For 6 crystals of three elements, the effective electron mass and band gap were calculated with optB88-vdW in CP2K. The results are listed in the table below.

```
crystal    structure  electron mass (mₑ)  band gap (eV)
AuSbF4          Cmmm               0.694           0.45
AuBiF4          Cmmm               0.684           0.34
Nb2Pd3Se8       Pbam               0.620           0.54
TaSbCl8         Cmmm               0.565           1.27
Zn3PbTe4        P3m1               0.537           0.75
Si3Ge3N8         P-6               0.363           3.04
```

Of the crystals listed, Si3Ge3N8 has the largest band gap, 3.04 eV, and AuBiF4 has the smallest, 0.34 eV. As a rule, a larger band gap goes with a smaller effective electron mass, though not in every case. AuSbF4 and AuBiF4 run against this tendency. Although the band gap of AuSbF4 is larger, 0.45 eV as against 0.34 eV, its effective electron mass (0.694 mₑ) is larger than that of AuBiF4 (0.684 mₑ).